# Results for crystals of four elements: formation energy and density of states near the Fermi level

The table below lists the formation energy and density of states near the Fermi level of 9 crystals of four elements, calculated with PBE in VASP 6.6.1.

```
crystal,structure,formation energy (eV/atom),DOS within 0.2 eV of the Fermi level (states/eV per atom)
FeCoNiPb,F-43m,0.3266,1.28
Cu3AgAu2Sn2,Amm2,0.0140,0.27
AlGaIn2Sb4,P3m1,-0.1150,0.03
TaNbAsN,Pc,-0.5642,0.23
NiPdPt2Si4,Pm,-0.5943,0.30
HfNb2SiC2,P3m1,-0.6195,0.44
Ti3NbAl2C2,P3m1,-0.7176,0.36
LiInTeO,Pmm2,-0.9479,0.26
Sr2ZrNbO6,C2/m,-3.0640,0.24
```

For these crystals, knowing the formation energy tells you little about the density of states near the Fermi level. The density of states near the Fermi level ranges from 0.03 states/eV per atom for AlGaIn2Sb4 to 1.28 states/eV per atom for FeCoNiPb.